**Computed maximum zone-centre phonon frequency without LO shift, density of states near the Fermi level and lattice parameter a for crystals of the CsCl type**

This table holds calculated maximum zone-centre phonon frequency without LO shift, density of states near the Fermi level and lattice parameter a for 9 crystals of the CsCl type, obtained with PBEsol in VASP. The mean atomic mass followed directly from the chemical formula.

```
crystal	max. phonon at Γ, no LO shift (cm⁻¹)	mean atomic mass (u)	DOS within 0.2 eV of the Fermi level (states/eV per atom)	a (Å)
SrIn	113	101	0.57	4.01
InPb	80	161	0.49	3.82
MgTl	149	114	0.38	3.62
AlIn	164	71	0.45	3.50
MgZr	270	58	0.61	3.49
ScAu	151	121	0.76	3.36
MgTa	301	103	1.00	3.31
AuMo	114	146	1.57	3.19
FePt	170	125	1.39	3.01
```

On the whole, the density of states near the Fermi level fell as the lattice parameter a rose, though not in every case. SrIn and MgTl went against this. SrIn had the larger lattice parameter a, 4.01 Å against 3.62 Å, but its density of states near the Fermi level, 0.57 states/eV per atom, was higher than the 0.38 states/eV per atom of MgTl.